For 14 point defects in crystals that contain mercury, we calculated the change in volume per atom, substitution energy and distance to the site's neighbours with r2SCAN, using the unnamed code. The results are collected in the following table.

```json
[
  {"crystal": "Cu2HgGeS4", "crystal structure": "I-42m", "defect": "Al-doped, +1.5% biaxial strain in the (001) plane, cell of 32 atoms", "change in volume (%)": -0.43, "substitution energy (eV)": -1.186, "mean distance to neighbours (Å)": 2.302},
  {"crystal": "MgHgS2", "crystal structure": "Cm", "defect": "Cu-doped, cell of 32 atoms", "change in volume (%)": -1.56, "substitution energy (eV)": 3.349, "mean distance to neighbours (Å)": 2.307},
  {"crystal": "Ba2CuHgS4", "crystal structure": "P4/mmm", "defect": "P-doped, cell of 32 atoms", "change in volume (%)": -1.41, "substitution energy (eV)": 2.350, "mean distance to neighbours (Å)": 2.344},
  {"crystal": "Zn2CdHgS4", "crystal structure": "P3m1", "defect": "Mn-doped, cell of 32 atoms", "change in volume (%)": 0.71, "substitution energy (eV)": -0.354, "mean distance to neighbours (Å)": 2.435},
  {"crystal": "Ag2HgGeTe3S", "crystal structure": "Cm", "defect": "As-doped, cell of 32 atoms", "change in volume (%)": 0.26, "substitution energy (eV)": 1.120, "mean distance to neighbours (Å)": 2.490},
  {"crystal": "Hg3TeS2", "crystal structure": "P3m1", "defect": "Mn-doped, cell of 24 atoms", "change in volume (%)": -1.44, "substitution energy (eV)": -1.390, "mean distance to neighbours (Å)": 2.543},
  {"crystal": "HgPt2Se3", "crystal structure": "P-3m1", "defect": "Li-doped, cell of 36 atoms", "change in volume (%)": -0.24, "substitution energy (eV)": 0.265, "mean distance to neighbours (Å)": 2.563},
  {"crystal": "CdHg2Te3", "crystal structure": "P3m1", "defect": "As-doped, cell of 24 atoms", "change in volume (%)": -2.30, "substitution energy (eV)": 1.022, "mean distance to neighbours (Å)": 2.580},
  {"crystal": "Cu2HgSnSe4", "crystal structure": "I-42m", "defect": "In-doped, cell of 40 atoms", "change in volume (%)": -0.17, "substitution energy (eV)": -0.534, "mean distance to neighbours (Å)": 2.606},
  {"crystal": "CuAgHgSiSe4", "crystal structure": "I-4", "defect": "Au-doped, cell of 32 atoms", "change in volume (%)": -0.91, "substitution energy (eV)": 0.797, "mean distance to neighbours (Å)": 2.622},
  {"crystal": "CuAgHgGeTe4", "crystal structure": "I-4", "defect": "Ga-doped, cell of 32 atoms", "change in volume (%)": -0.33, "substitution energy (eV)": -0.786, "mean distance to neighbours (Å)": 2.636},
  {"crystal": "Ag2HgSnTe2Se2", "crystal structure": "Fmm2", "defect": "Cd-doped, cell of 32 atoms", "change in volume (%)": -0.12, "substitution energy (eV)": -0.826, "mean distance to neighbours (Å)": 2.780},
  {"crystal": "Ag2HgSnSe2S2", "crystal structure": "C2", "defect": "Br-doped, cell of 32 atoms", "change in volume (%)": 2.03, "substitution energy (eV)": 0.207, "mean distance to neighbours (Å)": 2.915},
  {"crystal": "KHg2", "crystal structure": "Imma", "defect": "Na-doped, cell of 24 atoms", "change in volume (%)": -2.46, "substitution energy (eV)": 0.236, "mean distance to neighbours (Å)": 3.750}
]
```

Knowing the substitution energy of a crystal here does not tell you much about its distance to the site's neighbours. The distance to the site's neighbours is largest for Na-doped KHg2 (3.750 Å) and smallest for Al-doped Cu2HgGeS4 (2.302 Å).

Each defect is neutral, and its energy assumes that atoms are exchanged with the pure elements.